Here are the mean nearest-neighbour distance, ionisation energy and electron affinity I got for 6 films with (0001) faces. All values were calculated in SIESTA 5.4.2 with PBE.

```
crystal	crystal structure	film	mean nearest-neighbour distance (Å)	ionisation energy (eV)	electron affinity (eV)
In2Se3(0001)	R-3c	12.6 Å	2.762	6.238	5.950
Si3N4(0001)	P6_3/m	5.8 Å	1.683	6.097	3.989
SiO2(0001)	P3_121	12.7 Å	1.621	8.389	4.683
YOF(0001)	R-3m	18.8 Å	2.330	6.093	1.504
Li3Sb(0001)	P6_3/mmc	16.7 Å	2.701	2.804	2.094
Sc2O3(0001)	–	7 Å, O at the surface	2.031	8.327	3.570
```

The smallest electron affinity belonged to YOF(0001) (1.504 eV) and the largest electron affinity to In2Se3(0001) (5.950 eV). There was a general tendency for a larger electron affinity to go with a higher ionisation energy. This did not hold for In2Se3(0001) compared with SiO2(0001). With a larger electron affinity of 5.950 eV against 4.683 eV, In2Se3(0001) still had a lower ionisation energy, 6.238 eV against 8.389 eV.